In the following table, 14 point defects in crystals that contain yttrium are compared by their change in volume per atom and distance to the site's neighbours. These values come from calculations with r2SCAN in VASP.

```
crystal	crystal structure	defect	change in volume (%)	mean distance to neighbours (Å)
LiYSe2	R-3m	25% Zr	-3.285	2.7617
YScN2	C2/m	16.7% C	2.116	2.4069
Y2AlGaN4	P2/m	Ti-doped, cell of 32 atoms	-0.332	2.1676
Y3InC	Pm-3m	12.5% N	-0.836	2.4471
YTlS2	R-3m	14.3% Sn	-0.452	2.7252
YTi2Ga4	I4/mmm	6.25% Si	-0.572	2.7744
YS	rock salt	6.25% Se	0.939	2.8605
Y5Si3	P6_3/mcm	16.7% Bi	2.790	3.3019
YBe2BrN2	P-6m2	Te-doped, cell of 24 atoms	0.420	2.4033
Y2Zn17	R-3m	5.88% Ni	-1.424	2.7724
Y3Sc4N7	R3m	16.7% Hf	-1.980	2.2555
YN	rock salt	Se-doped, cell of 54 atoms	2.080	2.6595
YNi2B2C	I4/mmm	25% Cu	1.812	2.1684
YCu	CsCl type	12.5% La	1.536	3.1033
```

Of the crystals in the table, Y5Si3 with 16.7% Bi has the largest change in volume per atom, at 2.790 %, and LiYSe2 with 25% Zr has the smallest change in volume per atom, at -3.285 %. In this table, there is no clear relation between the change in volume per atom and the distance to the site's neighbours.